**Crystals that contain tin: band gaps**

For 10 crystals that contain tin we have calculated the band gaps with PBE, using GPAW, and the results are collected in the following table. The crystal structures used here had been relaxed beforehand with PBEsol. Only the mean atomic mass stands apart from the calculated values, because it is determined by the formula.

| crystal | band gap (eV) | mean atomic mass (u) |
|---|---|---|
| AgAuSn2 (Pmma) | 0.00 | 135.6 |
| Sn2Sb2Te5 (C2/m) | 0.00 | 124.3 |
| NbSnS4 (Cmmm) | 0.00 | 56.6 |
| Cu2HgSnSe4 (I-42m) | 0.00 | 95.3 |
| ScAuSn (half-Heusler) | 0.15 | 120.2 |
| HfSnS4 (Imma) | 0.41 | 70.9 |
| InSnBr3 (Pnma) | 1.79 | 94.6 |
| Ba3HfSn2O9 (Cmmm) | 2.30 | 64.8 |
| Mg4HfSi2SnN8 (P1) | 2.67 | 35.2 |
| SnPbB2O6 (R-3) | 3.34 | 44.4 |

In most cases, a crystal with a higher mean atomic mass has a smaller band gap, though this should be read as a tendency rather than a strict rule. Looking closely, InSnBr3 and NbSnS4 do not fit the pattern. The mean atomic mass is 94.6 u for InSnBr3 and 56.6 u for NbSnS4, while the band gap is 1.79 eV for InSnBr3 and 0.00 eV for NbSnS4, so the band gap of InSnBr3 is larger. A similar mean atomic mass does not guarantee a similar band gap. For Cu2HgSnSe4 and InSnBr3 the mean atomic mass is 95.3 u and 94.6 u, but the band gap is 0.00 eV and 1.79 eV.